For 9 films with (11-20) faces that contain sulfur, the band gap and ionisation energy were computed with PBEsol in VASP. The table shows them.

```
crystal,crystal structure,film,band gap (eV),ionisation energy (eV)
Mg3ZnS4(11-20),P-6m2,4.2 Å,2.65,5.991
Li2In2S3O(11-20),–,"8 Å, O at the surface",2.41,5.811
CdZnS2(11-20),P3m1,9.8 Å,1.96,6.031
Mg5TeS4(11-20),R-3m,3.8 Å,1.81,5.182
Be2CdHgS4(11-20),P3m1,9.3 Å,1.60,5.628
CdPbSeS(11-20),R3m,8.0 Å,1.54,4.969
MgHg2SeS2(11-20),P3m1,6.3 Å,1.37,5.632
Pb4SeS3(11-20),R-3m,8.4 Å,1.19,4.633
Ge4SnTe2S3(11-20),R3m,6.0 Å,0.49,4.705
```

In most cases, the crystal with the higher ionisation energy also has the larger band gap. Compare MgHg2SeS2(11-20) with Mg5TeS4(11-20): ionisation energy 5.632 eV against 5.182 eV, band gap 1.37 eV against 1.81 eV. The ionisation energy of MgHg2SeS2(11-20) is higher, and still its band gap is smaller. CdZnS2(11-20) has the highest ionisation energy in the table (6.031 eV). The lowest ionisation energy belongs to Pb4SeS3(11-20) (4.633 eV). Of the crystals, 3 contain selenium. Their mean ionisation energy is 5.078 eV, that of the others 5.558 eV.